Maximum gap near the Fermi level and distance to the site's neighbours across point defects in crystals that contain magnesium

What follows are the calculated maximum gap near the Fermi level and distance to the site's neighbours of 6 point defects in crystals that contain magnesium. The method was PBEsol+D3(BJ), and the program was SIESTA.

| crystal | crystal structure | defect | max. gap near the Fermi level (eV) | mean distance to neighbours (Å) |
|---|---|---|---|---|
| Mg3P2 | Pn-3m | 6.25% Se | 0.75 | 2.78 |
| Mg4Te3Se | P-4m2 | Cl-doped, cell of 32 atoms | 2.16 | 2.63 |
| MgCl2 | R-3m | 6.25% Se, +2% biaxial strain in the (0001) plane | 3.81 | 2.59 |
| MgZnSn2O6 | R3 | Ga-doped, cell of 40 atoms | 1.53 | 1.99 |
| MgZn4O5 | Cm | Ga-doped, cell of 30 atoms | 1.14 | 1.89 |
| MgZnO2 | P-4m2 | Al-doped, cell of 32 atoms | 1.94 | 1.81 |

In this table, the distance to the site's neighbours and the maximum gap near the Fermi level show no clear relation. At the top of the distance to the site's neighbours scale sits Mg3P2 with 6.25% Se, with 2.78 Å. At the bottom sits Al-doped MgZnO2, with 1.81 Å.